Change in volume per atom and substitution energy in bismuth-doped crystals

The table lists the change in volume per atom and substitution energy of 11 bismuth-doped crystals, calculated with PET-MAD-S 1.6 in UPET.

```
crystal     crystal structure                                                                 defect  change in volume (%)  substitution energy (eV)
TaTe4                    Cccm                                             Bi-doped, cell of 30 atoms                 4.128                       1.9
Al                        fcc                                             Bi-doped, cell of 36 atoms                 3.501                       1.6
ZnCu2SiTe4              I-42m                                             Bi-doped, cell of 32 atoms                 0.489                       1.3
SiGe6                    C2/m                                             Bi-doped, cell of 28 atoms                 3.129                       1.3
SiGe2Sn                  P3m1                                             Bi-doped, cell of 36 atoms                 1.012                       0.8
Pb5TeSeS3                 R3m                                             Bi-doped, cell of 40 atoms                -0.067                       1.1
Ge3TeSeS                   Cm  Bi-doped, −1.5% biaxial strain in the (11-20) plane, cell of 24 atoms                 1.553                       0.2
SiGe                      R3m                                             Bi-doped, cell of 40 atoms                 1.863                       1.6
NbSiAs                 P4/nmm                                             Bi-doped, cell of 24 atoms                 2.557                       1.6
Si2GeC                   P3m1                                             Bi-doped, cell of 36 atoms                 2.337                       2.9
TaW2MoN4                P-3m1                                             Bi-doped, cell of 32 atoms                 3.475                       6.4
```

The largest change in volume per atom belongs to Bi-doped TaTe4 with 4.128 %, the smallest change in volume per atom to Bi-doped Pb5TeSeS3 with -0.067 %. Substitution energy and change in volume per atom mostly change together, with higher substitution energies going along with larger changes in volume per atom.

Bi-doped Si2GeC and Bi-doped Al go against this. Bi-doped Si2GeC has the higher substitution energy (2.9 eV against 1.6 eV), yet its change in volume per atom, 2.337 %, is smaller than that of Bi-doped Al, 3.501 %. The tendency likewise fails for Bi-doped SiGe and Bi-doped SiGe6. With 1.6 eV against 1.3 eV, Bi-doped SiGe has the higher substitution energy, while its change in volume per atom (1.863 %) is smaller than that of Bi-doped SiGe6 (3.129 %). Each defect is neutral. Its energy assumes that atoms are exchanged with the pure elements.